The table covers 14 crystals of three elements. Its columns give the Poisson's ratio, transverse speed of sound, shear modulus and density, computed with SevenNet-l3i5 in SevenNet 0.13.0.

| crystal | structure | Poisson's ratio | transverse speed of sound (km/s) | shear modulus (GPa) | density (g/cm³) |
|---|---|---|---|---|---|
| CoNiPt6 | P4/mmm | 0.3508 | 2.08 | 78.8 | 18.3 |
| Hf3VN4 | Pm-3m | 0.3360 | 2.98 | 105.1 | 11.8 |
| Co2RuMo | P4/mmm | 0.3527 | 2.90 | 87.4 | 10.4 |
| NiPt3As8 | R-3 | 0.3434 | 2.20 | 46.1 | 9.5 |
| AlInMo6 | Pm-3 | 0.3730 | 2.75 | 70.2 | 9.3 |
| FeCoNi6 | P4/mmm | 0.3157 | 3.09 | 84.9 | 8.9 |
| Fe6Co5Pd | Pmmm | 0.3739 | 2.55 | 56.1 | 8.6 |
| Fe2CoNi2 | P4/m | 0.3298 | 2.95 | 75.3 | 8.6 |
| HfNiO3 | R3c | 0.3216 | 2.93 | 71.1 | 8.3 |
| LaCo3Si2 | P6/mmm | 0.3090 | 3.06 | 66.0 | 7.1 |
| TiWO5 | Pmn2_1 | 0.3348 | 3.14 | 53.5 | 5.4 |
| NaCuO2 | C2/m | 0.3095 | 2.62 | 28.0 | 4.1 |
| Mg3ZnF8 | Immm | 0.2855 | 3.62 | 45.4 | 3.5 |
| Na3AsSe3 | R3c | 0.3315 | 1.35 | 6.2 | 3.4 |

The density ranges from 3.4 g/cm³ for Na3AsSe3 to 18.3 g/cm³ for CoNiPt6. Here shear modulus and density mostly rise together. A higher shear modulus usually comes with a higher density. HfNiO3 and NiPt3As8 break the pattern. With 71.1 GPa against 46.1 GPa, HfNiO3 has the higher shear modulus. Its density of 8.3 g/cm³ is lower than the 9.5 g/cm³ of NiPt3As8.